Here are 9 films that contain niobium with their surface energy and mean nearest-neighbour distance, calculated with PBEsol using GPAW.

<table>
<tr><th>crystal</th><th>crystal structure</th><th>film</th><th>surface energy (J/m²)</th><th>mean nearest-neighbour distance (Å)</th></tr>
<tr><td>Nb2O5(010)</td><td>Pmmn</td><td>6.4 Å</td><td>0.8</td><td>1.8511</td></tr>
<tr><td>NbTe2(010)</td><td>C2/m</td><td>7.3 Å</td><td>0.8</td><td>2.6386</td></tr>
<tr><td>NbGaSi2(001)</td><td>P2_1</td><td>10.0 Å</td><td>1.0</td><td>2.5103</td></tr>
<tr><td>NbAs2(100)</td><td>C2/m</td><td>16.3 Å</td><td>1.7</td><td>2.6053</td></tr>
<tr><td>NbGa3(100)</td><td>I4/mmm</td><td>5.7 Å</td><td>1.8</td><td>2.6781</td></tr>
<tr><td>Ta2NbC3(010)</td><td>Immm</td><td>4.4 Å</td><td>1.9</td><td>2.1330</td></tr>
<tr><td>NbAl3(100)</td><td>I4/mmm</td><td>7.6 Å</td><td>2.2</td><td>2.6869</td></tr>
<tr><td>Ta2NbIr(110)</td><td>Heusler</td><td>4.5 Å</td><td>2.6</td><td>2.6310</td></tr>
<tr><td>NbCo3(111)</td><td>Cu3Au type</td><td>8.3 Å</td><td>3.0</td><td>2.4721</td></tr>
</table>

Looking at mean nearest-neighbour distance, NbAl3(100) comes out highest at 2.6869 Å and Nb2O5(010) lowest at 1.8511 Å. No clear link shows up between the surface energy and the mean nearest-neighbour distance in this set.